# Exercise on crystals of space group I-4: band gap, volume per atom and density

For this exercise we calculated the band gap, volume per atom and density of 8 crystals of space group I-4 with PBEsol, using CP2K, and collected the results in the table. No calculation is behind the mean atomic mass. The formula of each crystal determines it.

\begin{tabular}{lrrrr}
\hline
crystal & band gap (eV) & volume per atom (Å³) & density (g/cm³) & mean atomic mass (u) \\
\hline
ZnCu2GeTe4 & 0.000 & 27.30 & 5.90 & 97 \\
Ag2SnPbTe4 & 0.000 & 36.93 & 5.91 & 132 \\
Al4GaSb5 & 0.939 & 29.91 & 4.37 & 79 \\
Al2CuAuS4 & 1.045 & 19.33 & 4.75 & 55 \\
Al4GaAs5 & 1.424 & 23.47 & 3.91 & 55 \\
Al4GaP5 & 1.497 & 20.69 & 2.67 & 33 \\
Ga2HgS4 & 1.540 & 22.38 & 4.96 & 67 \\
Al4GaN5 & 3.235 & 10.80 & 3.81 & 25 \\
\hline
\end{tabular}

Averaged over the 5 crystals that contain gallium, the band gap is 1.727 eV. For the remaining crystals the average is 0.348 eV. Crystals with a higher mean atomic mass mostly have a smaller band gap, although this is a tendency rather than a strict rule. Ga2HgS4 and Al2CuAuS4 go against this. The mean atomic mass is higher for Ga2HgS4 (67 u) than for Al2CuAuS4 (55 u), whereas the band gap of Ga2HgS4, 1.540 eV, is larger than that of Al2CuAuS4, 1.045 eV.